Crystals that contain oxygen: band gaps

For 9 crystals that contain oxygen, I computed the band gaps with the unnamed code at the HISS level, and the results are collected in the following table. I took the structures from an earlier relaxation with r2SCAN. I obtained the mean atomic mass from the formula, not from the calculations.

| crystal | mean atomic mass (u) | band gap (eV) |
|---|---|---|
| Ba2ScZrO6 (Fm-3m) | 50.7 | 0.0 |
| Ba2ScHfO6 (Fm-3m) | 59.4 | 0.0 |
| Ba2ScTiO6 (Fm-3m) | 46.3 | 0.0 |
| TiO2 (I4_1/amd) | 26.6 | 4.4 |
| BaTiO3 (R3m) | 46.6 | 4.7 |
| ScZnGaO4 (R3m) | 34.9 | 5.1 |
| LiIO3 (P6_3) | 36.4 | 5.9 |
| LaAlO3 (R-3c) | 42.8 | 6.1 |
| SiO2 (rutile) | 20.0 | 9.1 |

Averaged over the 4 crystals that contain barium, the band gap is 1.2 eV. For the rest of the table, the mean is 6.1 eV. Where one crystal has a larger band gap than another, its mean atomic mass is in most cases lower. Compared with TiO2, LaAlO3 has a larger band gap, 6.1 eV against 4.4 eV. Its mean atomic mass, however, is higher: 42.8 u for LaAlO3 and 26.6 u for TiO2.